### Outward shift of the neighbours, maximum atomic spin moment and maximum shift of a host atom of aluminium vacancies: calculated values

Calculations with PBEsol in VASP 6.6.1 gave the outward shift of the neighbours, maximum atomic spin moment and maximum shift of a host atom of 11 aluminium vacancies, which the table reports.

| crystal | crystal structure | defect | mean outward shift of neighbours (Å) | max. spin moment of an atom (μB) | max. shift of a host atom (Å) |
|---|---|---|---|---|---|
| MnAlGe | P4/nmm | Al vacancy, cell of 23 atoms | −0.05 | 1.91 | 0.12 |
| La3Al3N2O6 | Cm | Al vacancy (4-fold site), cell of 27 atoms | 0.43 | 0.76 | 0.84 |
| Al5GaN6 | P3m1 | Al vacancy (site 4 of 5), cell of 47 atoms | 0.21 | 0.46 | 0.24 |
| AlGa2N3 | P3m1 | Al vacancy (site 2 of 2), cell of 47 atoms | 0.21 | 0.44 | 0.22 |
| AlN | zinc blende | Al vacancy, cell of 31 atoms | 0.21 | 0.42 | 0.21 |
| MgZnAl4O8 | F-43m | Al vacancy, cell of 27 atoms | 0.19 | 0.39 | 0.22 |
| GaAl3N4 | Pmn2_1 | Al vacancy (site 2 of 3), cell of 31 atoms | 0.41 | 0.32 | 0.81 |
| ScAlIn2O6 | R3 | Al vacancy, cell of 39 atoms | 0.21 | 0.30 | 0.28 |
| Al6InP7 | R3m | Al vacancy (site 3 of 6), cell of 41 atoms | −0.11 | 0.23 | 0.13 |
| LaAlO3 | Imma | Al vacancy, cell of 39 atoms | 0.10 | 0.23 | 0.15 |
| Al4Co2NiIr | Pmm2 | Al vacancy (next to 2 Co, 4 Ir and 2 Ni), cell of 31 atoms | −0.02 | 0.22 | 0.05 |

Across the table, the outward shift of the neighbours mostly increases with the maximum shift of a host atom. Compared with the Al vacancy in Al4Co2NiIr, the Al vacancy in Al6InP7 has a larger maximum shift of a host atom (0.13 Å against 0.05 Å) but an outward shift of the neighbours that is smaller (−0.11 Å against −0.02 Å). This pair runs against the tendency. The outward shift of the neighbours is largest for the Al vacancy in La3Al3N2O6, at 0.43 Å, and smallest for the Al vacancy in Al6InP7, at −0.11 Å. Splitting the table gives 5 crystals that contain nitrogen, with a mean outward shift of the neighbours of 0.29 Å. The other crystals average 0.05 Å.